**Exercise: density of states near the Fermi level and defect formation energy across point defects in crystals that contain antimony**

Using VASP with PBEsol, density of states near the Fermi level and defect formation energy were computed for 10 point defects in crystals that contain antimony, and these values make up the table below.

| crystal | crystal structure | defect | DOS within 0.4 eV of the Fermi level (states/eV per atom) | defect formation energy (eV) |
|---|---|---|---|---|
| MgCuSb | I-4m2 | Cu vacancy, −1.5% biaxial strain in the (001) plane, cell of 23 atoms | 0.17 | 0.08 |
| AlSb | P1 | Al-on-Sb antisite (site 1 of 5), cell of 30 atoms | 0.47 | 0.40 |
| Ni3Pt3Sb2 | P-4m2 | Pt vacancy (next to 6 Ni, 2 Pt and 4 Sb), cell of 31 atoms | 0.78 | 0.44 |
| AgSbTe2 | R-3m | Ag interstitial, cell of 29 atoms | 0.28 | 1.13 |
| GeSb2Se4 | R-3m | Sb interstitial, cell of 29 atoms | 0.42 | 1.82 |
| Co2Sb | P4/nmm | Sb-on-Co antisite (12-fold site), cell of 24 atoms | 1.26 | 1.89 |
| AlGa2BSb4 | R3m | Sb interstitial, cell of 33 atoms | 0.14 | 2.47 |
| PdSb2 | Pa-3 | Sb-on-Pd antisite, cell of 24 atoms | 0.38 | 2.65 |
| La2BiSb | R-3m | Sb vacancy, cell of 27 atoms | 0.34 | 3.15 |
| Zr4GeSb7 | Pm | Sb interstitial, cell of 25 atoms | 0.40 | 5.10 |

The density of states near the Fermi level ranges from 0.14 states/eV per atom for the Sb interstitial in AlGa2BSb4 up to 1.26 states/eV per atom for the Sb-on-Co antisite in Co2Sb. Plotted against each other, density of states near the Fermi level and defect formation energy would show no clear trend in this table. Defect energies are given for neutral defects, with atoms exchanged with the pure elements.